Films with (10-10) faces: density of states near the Fermi level, mean nearest-neighbour distance and work function

For 11 films with (10-10) faces, we calculated the density of states near the Fermi level, mean nearest-neighbour distance and work function with PBE, using CP2K 2026.2. The results are collected in the table that follows.

```
crystal          crystal structure                     film  DOS within 0.2 eV of the Fermi level (states/eV per atom)  mean nearest-neighbour distance (Å)  work function (eV)
V3WC2(10-10)                     –   10 Å, W at the surface                                                      0.588                                 2.01               4.011
NbV3C2(10-10)                    –  10 Å, Nb at the surface                                                      0.731                                 2.02               3.216
AlB2P3(10-10)                    –   8 Å, Al at the surface                                                      0.275                                 2.02               4.123
WN(10-10)                NiAs type                    7.3 Å                                                      0.445                                 2.13               5.077
Ta2WAsN2(10-10)                  –   9 Å, As at the surface                                                      0.405                                 2.16               4.611
Pd3Te4S2(10-10)                  –   10 Å, S at the surface                                                      0.366                                 2.58               5.376
PtTe2(10-10)                     –  10 Å, Te at the surface                                                      0.447                                 2.70               4.468
ZrTi2(10-10)                P6/mmm                   16.1 Å                                                      1.411                                 2.78               3.447
Al(10-10)                      hcp                   12.3 Å                                                      0.429                                 2.81               4.019
PtPb(10-10)              NiAs type                    3.8 Å                                                      0.763                                 2.83               4.014
Sc(10-10)                      hcp                    8.6 Å                                                      2.005                                 3.14               3.522
```

The density of states near the Fermi level and the work function are broadly linked in an inverse way, in that crystals with a higher density of states near the Fermi level mostly show a smaller work function. The tendency does not hold everywhere. Compared with AlB2P3(10-10), WN(10-10) has a higher density of states near the Fermi level (0.445 states/eV per atom against 0.275 states/eV per atom) but a larger work function (5.077 eV against 4.123 eV). The density of states near the Fermi level ranges from 0.275 states/eV per atom for AlB2P3(10-10) up to 2.005 states/eV per atom for Sc(10-10).